Computed formation energy and effective electron mass for crystals of space group Cmcm

The table below lists formation energy and effective electron mass for 18 crystals of space group Cmcm, calculated with r2SCAN in VASP.

| crystal | formation energy (eV/atom) | electron mass (mₑ) |
|---|---|---|
| Li2AgBi | -0.3663 | 0.20 |
| VBiSe4 | -0.4303 | 0.64 |
| CsAu2Cl3 | -0.8316 | 0.69 |
| TlPbI3 | -0.9116 | 0.37 |
| CsAuO | -0.9382 | 0.92 |
| CsAg2Cl3 | -1.1554 | 0.48 |
| CsCu2Cl3 | -1.1627 | 0.43 |
| SrPtS2O | -1.1823 | 0.60 |
| CsInCl2 | -1.5443 | 0.78 |
| Li2SeO4 | -1.5476 | 0.72 |
| Sc3AlGaN5 | -1.5517 | 0.28 |
| Ag2SiO3 | -1.5712 | 0.69 |
| KNaCl2 | -1.9758 | 0.47 |
| CsBaI3 | -2.1044 | 0.71 |
| CsLi2Cl3 | -2.1361 | 0.45 |
| VCrO4 | -2.5042 | 2.04 |
| Ca3Sn2O7 | -2.6068 | 0.43 |
| BaCaZr2O6 | -3.6014 | 0.66 |

Of all entries, VCrO4 has the largest effective electron mass, at 2.04 mₑ. Li2AgBi has the smallest, at 0.20 mₑ. Formation energy and effective electron mass show no clear relation in this table. Mean effective electron mass: 0.87 mₑ for the 7 crystals that contain oxygen, 0.50 mₑ for the remaining ones. Effective electron mass increases steadily down the group: CsCu2Cl3 0.43 mₑ, CsAg2Cl3 0.48 mₑ, CsAu2Cl3 0.69 mₑ.